### Substitution energy and change in volume per atom for a set of point defects in crystals that contain carbon

This table contains 12 point defects in crystals that contain carbon and their substitution energy and change in volume per atom, each calculated with PET-OMat-S in UPET 0.3.1.

| crystal | crystal structure | defect | substitution energy (eV) | change in volume (%) |
|---|---|---|---|---|
| HfTi3C3N | R3m | Bi-doped, cell of 32 atoms | 8.100 | 2.57 |
| Si4PbC5 | P3m1 | B-doped, cell of 30 atoms | 1.363 | 1.47 |
| Al4C3 | R-3m | P-doped, cell of 28 atoms | 1.128 | 4.97 |
| Si5C | I-4m2 | B-doped, cell of 30 atoms | -0.717 | 1.02 |
| MgNi3C | Pm-3m | N-doped, cell of 35 atoms | -0.335 | 0.04 |
| MoSiC2 | P6_3mc | N-doped, cell of 32 atoms | -1.571 | -0.43 |
| SnC | wurtzite | Al-doped, cell of 36 atoms | -0.979 | -1.22 |
| TiNbAlC | P-3m1 | Mo-doped, cell of 32 atoms | 0.652 | -0.53 |
| Zr5Al2C3 | R-3m | B-doped, cell of 30 atoms | 1.115 | 0.75 |
| Zr2Ta5C7 | C2/m | Hf-doped, cell of 28 atoms | -0.924 | 0.74 |
| Zr3HfC4 | Cmmm | Y-doped, −2.4% biaxial strain in the (110) plane, cell of 32 atoms | 2.281 | 0.80 |
| Hf2Si3C5 | P3m1 | B-doped, cell of 30 atoms | 0.989 | 1.40 |

Where the substitution energy is higher, the change in volume per atom is usually larger as well. The tendency does not hold for Mo-doped TiNbAlC and Hf-doped Zr2Ta5C7. The substitution energy of Mo-doped TiNbAlC is higher, 0.652 eV against -0.924 eV, but its change in volume per atom, -0.53 %, is smaller than that of Hf-doped Zr2Ta5C7, 0.74 %. Of the crystals listed, P-doped Al4C3 has the largest change in volume per atom (4.97 %) and Al-doped SnC the smallest change in volume per atom (-1.22 %). Although P-doped Al4C3 and B-doped Zr5Al2C3 differ little in substitution energy, with 1.128 eV and 1.115 eV, the change in volume per atom is 4.97 % for P-doped Al4C3 and 0.75 % for B-doped Zr5Al2C3. All defects are neutral, and their energies refer to atoms exchanged with the pure elements.